Record of Debye temperature, Poisson's ratio and volume per atom for crystals that contain boron

Calculated values of Debye temperature, Poisson's ratio and volume per atom for 11 crystals that contain boron are given below. All runs used PET-OMat-S in UPET.

```
crystal       structure  elastic Debye temperature (K)  Poisson's ratio  volume per atom (Å³)
B4PN3              Amm2                           1396            0.170                   7.4
Fe2WB4             Immm                            682            0.260                   8.3
Mn4BC              Pbcm                            598            0.315                   8.7
FeCo2NiB2            Cm                            596            0.311                   8.8
RuB2               Fddd                            773            0.245                   9.0
MnCrFe8Si2B4       I4/m                            633            0.248                   9.8
Fe5GeB2          I4/mcm                            537            0.267                  10.1
CaCrB2O6            R-3                            597            0.305                  10.5
MgGaB2C2           Pmm2                            600            0.277                  10.9
LuBO3              R-3c                            466            0.303                  11.3
Al3BP2N2             Pm                            722            0.262                  13.3
```

Mn4BC came out with the highest Poisson's ratio (0.315), while B4PN3 had the lowest Poisson's ratio (0.170). Crystals with a higher Poisson's ratio mostly had a lower Debye temperature. One case ran the other way: Mn4BC, with the higher Poisson's ratio (0.315 against 0.267 for Fe5GeB2), had a Debye temperature of 598 K, higher than the 537 K of Fe5GeB2. For FeCo2NiB2 and LuBO3 the tendency did not hold either. The Poisson's ratio was 0.311 for FeCo2NiB2 and 0.303 for LuBO3, so the Poisson's ratio of FeCo2NiB2 was higher. The Debye temperature was 596 K for FeCo2NiB2 and 466 K for LuBO3, so the Debye temperature of FeCo2NiB2 was higher.

Not all of these crystals have necessarily been made. Some exist only on paper, and the calculations did not decide the question.